## Maximum shift of a host atom and gap between filled and empty levels across a set of point defects in crystals that contain silicon

Below are the maximum shift of a host atom and gap between filled and empty levels of 11 point defects in crystals that contain silicon. All values were calculated with r2SCAN using the unnamed plane-wave code.

```
crystal,crystal structure,defect,max. shift of a host atom (Å),gap between filled and empty levels (eV)
SiGe4SnN8,I-4,"Si-on-Ge antisite, cell of 28 atoms",0.11,2.23
Si2Ge3Sn,I-4m2,"Sn-on-Si antisite, +1% biaxial strain in the (001) plane, cell of 54 atoms",0.18,0.38
SnSiO4,P-42_1m,"Sn-on-Si antisite, cell of 24 atoms",0.22,3.17
Si4SnC5,P3m1,"H interstitial, cell of 41 atoms",0.26,0.00
MoSi2,P6_222,"Li interstitial, cell of 28 atoms",0.29,0.00
NiRuSiGe,P2_1,"Si-on-Ru antisite, cell of 32 atoms",0.32,0.00
SiGeO4,C2,"F interstitial, cell of 37 atoms",0.47,1.17
ZrHfSi2O8,C2/m,"Si vacancy, cell of 35 atoms",0.61,1.48
SiO2,P6_322,"O vacancy (site 1 of 2), cell of 35 atoms",0.63,5.84
YSiTe3,–,"Si vacancy, sheet, cell of 39 atoms",1.51,0.00
Si2Te,–,"Si vacancy (next to 2 Si and 2 Te), sheet, cell of 23 atoms",1.62,0.00
```

Across these crystals, the maximum shift of a host atom does not follow the gap between filled and empty levels in any obvious direction. If we take only the 4 crystals that contain tin, their mean maximum shift of a host atom is 0.19 Å, while the rest of the table averages 0.78 Å.